Here are 16 point defects in crystals that contain tin. For each one we give the distance to the site's neighbours and substitution energy, calculated with SevenNet-l3i5 in SevenNet 0.13.0.

| crystal | crystal structure | defect | mean distance to neighbours (Å) | substitution energy (eV) |
|---|---|---|---|---|
| Ba2TiSnO6 | P4mm | Cl-doped, cell of 40 atoms | 2.455 | 3.38 |
| SiSn3O8 | Cmmm | Cl-doped, cell of 24 atoms | 2.416 | 3.15 |
| La5Sn3O | I4/mcm | Cl-doped, cell of 36 atoms | 2.735 | 2.85 |
| HfGeSn2N4 | Cm | Sb-doped, cell of 32 atoms | 2.159 | 1.85 |
| CdSnO3 | Pnma | Ga-doped, cell of 40 atoms | 2.057 | 0.99 |
| Si3SnC4 | P3m1 | B-doped, cell of 32 atoms | 2.095 | 0.59 |
| SiGe2Sn | I-42d | Sb-doped, cell of 32 atoms | 2.723 | 0.42 |
| Si4SnC5 | P3m1 | In-doped, cell of 40 atoms | 2.154 | 0.37 |
| Si7Sn | I-42m | Sb-doped, cell of 32 atoms | 2.614 | 0.32 |
| MnCu2SnS4 | I-42m | Ni-doped, cell of 32 atoms | 2.244 | 0.25 |
| SnPb2Se3 | P-3m1 | In-doped, cell of 24 atoms | 3.048 | 0.06 |
| SiGe6Sn | P3m1 | P-doped, cell of 32 atoms | 2.493 | 0.06 |
| Si3Sn | P-4m2 | As-doped, cell of 32 atoms | 2.480 | 0.06 |
| Au5Sn | R32 | Pd-doped, cell of 24 atoms | 2.945 | 0.03 |
| SiGe4Sn | P3m1 | As-doped, cell of 24 atoms | 2.627 | 0.02 |
| TiGe2SnO6 | R3m | Hf-doped, cell of 40 atoms | 2.095 | -1.62 |

In this table, the distance to the site's neighbours and the substitution energy show no clear relation. The 5 crystals that contain oxygen have a mean substitution energy of 1.75 eV. For the others the mean is 0.37 eV.